The table holds 7 crystals that contain tungsten with their volume per atom, density and formation energy, all calculated with r2SCAN+D3(BJ) using VASP 6.6.1.

| crystal | volume per atom (Å³) | density (g/cm³) | formation energy (eV/atom) |
|---|---|---|---|
| TiWTe2Se2 (P3m1) | 23.8 | 7.49 | -0.619 |
| TaWTe2S2 (P-6m2) | 22.2 | 8.54 | -0.659 |
| W4TeSe3S4 (Pm) | 19.8 | 8.57 | -0.708 |
| NbW3Se3S5 (Pm) | 19.5 | 7.41 | -0.778 |
| TaW2SnS8 (P3m1) | 19.3 | 6.61 | -0.796 |
| TiWSeS3 (P3m1) | 19.1 | 5.90 | -1.096 |
| TaW2MoS8 (P3m1) | 18.3 | 6.82 | -1.056 |

TiWTe2Se2 has the highest formation energy in the table (-0.619 eV/atom), and TiWSeS3 has the lowest formation energy (-1.096 eV/atom). Where the formation energy is higher, the volume per atom is usually larger too. The rule is not strict.

TaW2MoS8 and TiWSeS3 do not fit the trend: formation energy -1.056 eV/atom against -1.096 eV/atom, yet volume per atom 18.3 Å³ against 19.1 Å³, so the volume per atom of TaW2MoS8 is smaller. Averaged over the 3 crystals that contain tellurium, the formation energy is -0.662 eV/atom. For the rest it is -0.931 eV/atom.

Whether every crystal here can be made is not something these calculations show. Some are only on paper.